**Reading a table of volumes per atom for crystals of space group Pm-3m**

We calculated the volumes per atom of 11 crystals of space group Pm-3m with SevenNet-l3i5, running the calculations in SevenNet 0.13.0. The table gathers the results. The mean atomic mass was not calculated in the usual sense. You can get it from the formula alone.

```
crystal      volume per atom (Å³)  mean atomic mass (u)
Ti4C3N                      10.10                 30.19
Fe4N                        10.12                 47.48
Mn3GeC                      10.92                 49.89
ZnCo3C                      10.45                 50.84
Mg3ZnSe4                    20.56                 56.77
Ca3AuN                      22.73                 66.24
YGa6                        29.35                 72.46
YRh3B                       14.98                 81.69
Ta3NbC4                     11.29                 85.47
Ba3SiO                      32.00                 91.21
MnIn4Ni8Re3                 14.14                 96.40
```

Sort the rows by mean atomic mass and the volume per atom mostly climbs along with it, so a higher mean atomic mass usually means a larger volume per atom. MnIn4Ni8Re3 and YGa6 run against this tendency. MnIn4Ni8Re3 has the higher mean atomic mass of the two (96.40 u and 72.46 u), while its volume per atom is smaller (14.14 Å³ and 29.35 Å³). We can also point to Ta3NbC4 and Mg3ZnSe4 as an exception. The values of mean atomic mass are 85.47 u and 56.77 u, so Ta3NbC4 has the higher mean atomic mass. Its volume per atom, though, is smaller than that of Mg3ZnSe4, with 11.29 Å³ against 20.56 Å³.